## The mean nearest-neighbour distance and Fermi velocity of crystals of space group P4/mmm

For this comparison I took 10 crystals of space group P4/mmm and calculated their mean nearest-neighbour distance and Fermi velocity with PBE, using GPAW. I include the mean atomic mass for reference. It depends only on the formula.

```
crystal	mean nearest-neighbour distance (Å)	mean atomic mass (u)	mean Fermi velocity (×10⁵ m/s)
GaInBi2	3.311	150.6	9.401
GaAgTeSe	2.850	96.0	7.894
LuIn2Si	3.017	108.2	7.374
AlCuMo2	2.627	70.6	5.508
ZrRuSi2	2.767	62.1	4.943
MnFePt2	2.699	125.2	4.436
Ti2SiGe	2.738	49.1	3.782
Mo2SiN	2.349	58.5	3.260
CuBiS2	2.706	84.2	3.182
FeCo3	2.485	58.2	3.101
```

- Of all the crystals in the table, GaInBi2 has the highest Fermi velocity, 9.401 ×10⁵ m/s. The lowest Fermi velocity, 3.101 ×10⁵ m/s, belongs to FeCo3.
- I see a general tendency for the mean nearest-neighbour distance to be larger when the Fermi velocity is higher. It is a tendency, not a law.
- The rule does not hold for AlCuMo2 compared with Ti2SiGe. Its Fermi velocity is higher (5.508 ×10⁵ m/s versus 3.782 ×10⁵ m/s), but its mean nearest-neighbour distance is smaller (2.627 Å versus 2.738 Å).